**Computed band gaps of crystals of space group I-4**

For 8 crystals of space group I-4 we computed the band gaps at the PBE+D3(BJ) level in GPAW. The results are given in the following table. The geometries come from an earlier relaxation with PBE. The mean atomic mass is not a calculated result. It follows directly from the formula.

| crystal | mean atomic mass (u) | band gap (eV) |
|---|---|---|
| Au2GePbSe4 | 124 | 0.20 |
| ZnCdBi4S8 | 91 | 1.17 |
| K2HgSiSe4 | 78 | 1.42 |
| K2CdSiSe4 | 67 | 1.90 |
| K2ZnSiSe4 | 61 | 2.16 |
| BeCdSn2P4 | 60 | 0.73 |
| LiCdPO4 | 31 | 3.15 |
| Al2GaBN4 | 24 | 3.12 |

- Looking at the band gap, LiCdPO4 comes out on top with 3.15 eV, and Au2GePbSe4 comes last with 0.20 eV.
- There is a tendency for a higher mean atomic mass to come with a smaller band gap, with some exceptions.
- For K2HgSiSe4 against BeCdSn2P4 it works the other way: the higher mean atomic mass belongs to K2HgSiSe4 (78 u against 60 u), but the band gap of K2HgSiSe4 is larger (1.42 eV against 0.73 eV).